Crystals of space group P2_13: calculated elastic constant C11, maximum zone-centre phonon frequency without LO shift and lattice parameter a

The following table summarises elastic constant C11, maximum zone-centre phonon frequency without LO shift and lattice parameter a for 9 crystals of space group P2_13. The values were computed in VASP 6.6.1 at the r2SCAN level.

| crystal | C11 (GPa) | max. phonon at Γ, no LO shift (cm⁻¹) | a (Å) |
|---|---|---|---|
| CoSi | 420.08 | 445.70 | 4.384 |
| IrSi | 390.02 | 349.59 | 4.740 |
| IrSbS | 317.25 | 359.34 | 6.074 |
| IrSbSe | 293.79 | 238.90 | 6.230 |
| RhSi | 359.49 | 358.52 | 4.686 |
| FeSi | 447.23 | 488.95 | 4.405 |
| OsSi | 264.62 | 481.47 | 4.765 |
| RuSi | 321.81 | 447.39 | 4.708 |
| IrSbTe | 280.06 | 208.25 | 6.447 |

- Values of the elastic constant C11 range from 264.62 GPa for OsSi to 447.23 GPa for FeSi.
- On the whole, the lattice parameter a is smaller where the elastic constant C11 is higher, although the tendency is not strict.
- The tendency does not hold for IrSbSe compared with OsSi. With elastic constant C11 values of 293.79 GPa and 264.62 GPa, their lattice parameters a are 6.230 Å and 4.765 Å, so the lattice parameter a of IrSbSe is larger.
- The series CoSi 420.08 GPa, RhSi 359.49 GPa, IrSi 390.02 GPa, in which one element is exchanged down its group, shows the elastic constant C11 rising at some steps and falling at others.